Computed change in volume per atom and distance to the site's neighbours of point defects in crystals that contain zinc

Calculated change in volume per atom and distance to the site's neighbours are given here for 10 point defects in crystals that contain zinc. The method is PBEsol, and the program is SIESTA.

```
crystal     crystal structure                      defect  change in volume (%)  mean distance to neighbours (Å)
ScZn3                P6_3/mmc                      25% Hf                 -0.57                             2.80
Zn3Al2S6                   R3                     4.17% P                  0.19                             2.33
Ba2ZnMoO6               Fm-3m   N-doped, cell of 40 atoms                  0.24                             1.93
ZnCdTe2                   R3m                      25% Mn                  0.39                             2.71
LiZn3                P6_3/mmc  Ga-doped, cell of 24 atoms                  1.64                             2.70
ZnS                       R3m                    6.67% Sb                  2.72                             2.57
Zn6SeS5                  P3m1  Br-doped, cell of 36 atoms                  2.77                             2.63
ZnHgS2                     P2                     8.33% I                  3.52                             2.92
Zn3HgTe2S2               P3m1                      25% Cl                  3.68                             2.53
ZnCuO2                   P3m1                      25% Bi                  7.04                             2.26
```

Across this table, knowing the change in volume per atom of a crystal says little about its distance to the site's neighbours. The change in volume per atom ranges from -0.57 % for ScZn3 with 25% Hf to 7.04 % for ZnCuO2 with 25% Bi.